## Calculated volume per atom, band gap and formation energy of crystals that contain antimony

We calculated the volume per atom, band gap and formation energy of 15 crystals that contain antimony with r2SCAN+D3(BJ) in VASP. The results are collected in the table below.

| crystal | volume per atom (Å³) | band gap (eV) | formation energy (eV/atom) |
|---|---|---|---|
| Sb2TeS2 (I4_1md) | 32.06 | 1.611 | −0.11 |
| RbK2Au3Sb2 (R3m) | 30.68 | 1.252 | −0.51 |
| Al3Ga3Sb2As3P (P31m) | 23.94 | 1.237 | −0.41 |
| Sb4Se3S3 (Pmn2_1) | 26.09 | 1.192 | −0.33 |
| Al4Sb3As (P-43m) | 27.37 | 1.162 | −0.29 |
| Al4GaSb2As3 (I-4m2) | 24.92 | 1.042 | −0.41 |
| Sc3SbTe4Se2 (Pm) | 28.46 | 0.817 | −1.24 |
| BiSb3Se6 (Cm) | 27.61 | 0.282 | −0.32 |
| B5SbN6 (P-6m2) | 10.86 | 0.000 | 0.62 |
| Y2Bi2SbCl (P3m1) | 31.84 | 0.000 | −0.69 |
| LiAuSb (P4_222) | 21.93 | 0.000 | −0.24 |
| In3SbTe6 (Pm) | 31.91 | 0.000 | −0.32 |
| VSbS4 (P2/m) | 21.03 | 0.000 | −0.64 |
| Ga2SbAsN2 (P3m1) | 17.00 | 0.000 | 0.15 |
| SnSbBr (P3m1) | 32.30 | 0.000 | −0.21 |

The volume per atom of Al4Sb3As is 27.37 Å³ and that of BiSb3Se6 is 27.61 Å³, almost the same. Their band gaps, 1.162 eV and 0.282 eV, differ clearly. Knowing the volume per atom of a crystal in this table does not tell us much about its band gap. The 3 crystals that contain aluminium have a mean band gap of 1.147 eV. The mean for the other crystals is 0.429 eV.